## Calculated electron affinity and band gap of films that contain antimony

You'll find 17 films that contain antimony listed below together with their electron affinity and band gap, each calculated with r2SCAN using VASP.

| crystal | crystal structure | film | electron affinity (eV) | band gap (eV) |
|---|---|---|---|---|
| LaZnSbO(100) | P4/nmm | 8.4 Å | 2.309 | 0.76 |
| BaCdSbF(100) | P4/nmm | 6.8 Å | 2.637 | 0.65 |
| SrHfSb2(11-20) | R-3m | 4.2 Å | 3.235 | 1.18 |
| TiSbO3(11-20) | R3m | 5.6 Å | 3.424 | 0.49 |
| Al3BiSbAs(11-20) | P3m1 | 4.3 Å | 3.564 | 1.79 |
| CaCuSb(11-20) | P6_3/mmc | 6.6 Å | 3.567 | 0.72 |
| Al2InSb3(11-20) | P3m1 | 4.4 Å | 3.623 | 1.65 |
| GaIn2SbAs2(010) | Cm | 8.6 Å | 3.780 | 1.20 |
| BSbO4(100) | I-4 | 12.0 Å | 3.821 | 2.91 |
| Al2SbP(11-20) | P3m1 | 10.2 Å | 3.885 | 1.27 |
| In2SbAs(110) | I-42d | 13.4 Å | 4.093 | 0.82 |
| TiCoSb(110) | half-Heusler | 10.4 Å | 4.099 | 0.30 |
| InSb(11-20) | wurtzite | 6.9 Å | 4.197 | 0.94 |
| PbSbS2Br(100) | C2/m | 20.5 Å | 4.307 | 0.90 |
| Ga2In3Sb2As3(11-20) | R3m | 6.5 Å | 4.481 | 0.54 |
| AlGa2Sb2As(100) | Imm2 | 6.4 Å | 4.729 | 0.18 |
| CaSb2O6(11-20) | P-31m | 10.6 Å | 5.053 | 2.44 |

The electron affinity ranges from 2.309 eV for LaZnSbO(100) up to 5.053 eV for CaSb2O6(11-20). The band gap does not follow the electron affinity in any clear way in this set.

The electron affinity hardly differs between BSbO4(100) (3.821 eV) and Al2SbP(11-20) (3.885 eV), whereas the band gap does: 2.91 eV for BSbO4(100), 1.27 eV for Al2SbP(11-20). Split the table into the 3 crystals that contain gallium and the rest, and the mean electron affinity is 4.330 eV in the first group and 3.701 eV in the second.